We ran PBE in GPAW 26.7.0 on 9 crystals of three elements. What came out is the density of states near the Fermi level and net spin moment per atom you see in the table.

```json
[
  {"crystal": "LaRu3Pb2", "structure": "P6/mmm", "DOS within 0.2 eV of the Fermi level (states/eV per atom)": 1.19, "net moment per atom (μB)": 0.2},
  {"crystal": "V6GaSi", "structure": "Pm-3", "DOS within 0.2 eV of the Fermi level (states/eV per atom)": 1.58, "net moment per atom (μB)": 0.2},
  {"crystal": "GeFe2O4", "structure": "I-42m", "DOS within 0.2 eV of the Fermi level (states/eV per atom)": 0.64, "net moment per atom (μB)": 1.1},
  {"crystal": "Mn6GaBi", "structure": "P-6m2", "DOS within 0.2 eV of the Fermi level (states/eV per atom)": 0.89, "net moment per atom (μB)": 1.3},
  {"crystal": "Co3Ir2Ru", "structure": "P3m1", "DOS within 0.2 eV of the Fermi level (states/eV per atom)": 1.06, "net moment per atom (μB)": 0.8},
  {"crystal": "YMnAs2", "structure": "P4/nmm", "DOS within 0.2 eV of the Fermi level (states/eV per atom)": 0.42, "net moment per atom (μB)": 0.5},
  {"crystal": "CoNiSn2", "structure": "P4/mmm", "DOS within 0.2 eV of the Fermi level (states/eV per atom)": 0.73, "net moment per atom (μB)": 0.1},
  {"crystal": "MgFeO2", "structure": "P4/mmm", "DOS within 0.2 eV of the Fermi level (states/eV per atom)": 0.44, "net moment per atom (μB)": 0.7},
  {"crystal": "Mn6GaGe", "structure": "P4/mmm", "DOS within 0.2 eV of the Fermi level (states/eV per atom)": 1.17, "net moment per atom (μB)": 1.3}
]
```

Mean net spin moment per atom: 1.0 μB for the 3 crystals that contain manganese, 0.5 μB for the others. What about the net spin moment per atom and the density of states near the Fermi level? In this table I don't see a clear link between them.